# A table of point defects in crystals that contain oxygen and their maximum gap near the Fermi level and maximum atomic spin moment

Below are calculated maximum gap near the Fermi level and maximum atomic spin moment for 8 point defects in crystals that contain oxygen. The calculations used r2SCAN and ran in VASP 6.6.1.

```
crystal     crystal structure                                   defect  max. gap near the Fermi level (eV)  max. spin moment of an atom (μB)
Zr3Hf3N4O6                 Cm                                  11.1% V                                1.02                               1.0
CaO2                     C2/c                                  12.5% Y                                1.44                               0.2
WO3                    P6/mmm                                 11.1% Cu                                0.30                               1.1
InCuO2                   R-3m      Cu-on-In antisite, cell of 28 atoms                                0.48                               0.8
SnSiO4                 C222_1               Ga-doped, cell of 24 atoms                                3.62                               0.1
ZnI2O6                   P2_1                                 12.5% Si                                2.92                               0.2
LiLa2FeO6                 R-3               Sr-doped, cell of 40 atoms                                1.09                               2.5
MgO                 rock salt  far pair of N dopants, cell of 32 atoms                                4.53                               0.5
```

In most cases, the crystal with the larger maximum atomic spin moment has the smaller maximum gap near the Fermi level. The tendency does not hold for Sr-doped LiLa2FeO6 and the Cu-on-In antisite in InCuO2. With 2.5 μB against 0.8 μB, Sr-doped LiLa2FeO6 has the larger maximum atomic spin moment, but with 1.09 eV against 0.48 eV, its maximum gap near the Fermi level is larger. The maximum gap near the Fermi level ranges from 0.30 eV for WO3 with 11.1% Cu up to 4.53 eV for MgO (far pair of N dopants).